Table of density of states near the Fermi level and maximum atomic spin moment for films with (0001) faces

Below are the density of states near the Fermi level and maximum atomic spin moment of 9 films with (0001) faces. All values were calculated with LDA using FLEUR. The crystal structures were relaxed beforehand with PBEsol.

| crystal | crystal structure | film | DOS within 0.2 eV of the Fermi level (states/eV per atom) | max. spin moment of an atom (μB) |
|---|---|---|---|---|
| Sm(0001) | hcp | 5.9 Å | 12.61 | 5.90 |
| Tb(0001) | hcp | 5.6 Å | 9.78 | 5.92 |
| Pr2O3(0001) | P-3m1 | 5.9 Å | 4.20 | 1.93 |
| Ni(0001) | – | 10 Å, Ni at the surface | 2.02 | 0.67 |
| NiPt2(0001) | CdI2 type | 6.5 Å | 1.63 | 0.97 |
| CoNi3(0001) | P6_3/mmc | 6.0 Å | 1.57 | 1.80 |
| Co(0001) | P6_3/mmc | 6.0 Å | 1.23 | 1.65 |
| CoNiCu(0001) | – | 12 Å, Cu at the surface | 1.06 | 1.54 |
| CoRh2Si2(0001) | – | 10 Å, Co at the surface | 0.77 | 0.00 |

As a rough rule here, the larger the maximum atomic spin moment, the higher the density of states near the Fermi level. A case that breaks the pattern is Co(0001) next to Ni(0001). Its maximum atomic spin moment is larger, 1.65 μB compared with 0.67 μB, and still its density of states near the Fermi level is lower, 1.23 states/eV per atom compared with 2.02 states/eV per atom. The mean density of states near the Fermi level is 1.16 states/eV per atom among the 4 crystals that contain cobalt and 6.05 states/eV per atom among those that don't.